Results for crystals that contain sulfur: density, mean nearest-neighbour distance and minimum direct gap

The table lists the density, mean nearest-neighbour distance and minimum direct gap of 9 crystals that contain sulfur, calculated with WC in GPAW 26.7.0.

```
crystal      structure  density (g/cm³)  mean nearest-neighbour distance (Å)  minimum direct gap (eV)
ZnAlInTe2S2         C2            4.681                                2.417                      0.9
Mg3HgSe2S2        P3m1            4.098                                2.500                      1.1
CdPbS2          Pmn2_1            6.764                                2.685                      1.4
AlGaS3             R32            3.624                                2.388                      1.6
MgCdS2            P3m1            3.530                                2.469                      1.9
Ba3SeS2          P-3m1            4.643                                3.198                      2.0
BaS          rock salt            4.392                                3.175                      2.1
KLuS2             R-3m            4.816                                2.796                      3.0
Ca2MgS3          P-3m1            2.683                                2.723                      3.2
```

Ranking the crystals by minimum direct gap and by mean nearest-neighbour distance gives broadly similar orders, with a larger minimum direct gap usually meaning a larger mean nearest-neighbour distance. Ca2MgS3 departs from this tendency: its minimum direct gap is larger than that of Ba3SeS2 (3.2 eV against 2.0 eV), yet its mean nearest-neighbour distance is smaller (2.723 Å against 3.198 Å).

The comparison of AlGaS3 with Mg3HgSe2S2 gives another counterexample. Although AlGaS3 has the larger minimum direct gap of the two (1.6 eV against 1.1 eV), its mean nearest-neighbour distance is smaller than that of Mg3HgSe2S2, at 2.388 Å against 2.500 Å. Of all entries, Ba3SeS2 reaches the largest mean nearest-neighbour distance (3.198 Å), while AlGaS3 shows the smallest (2.388 Å).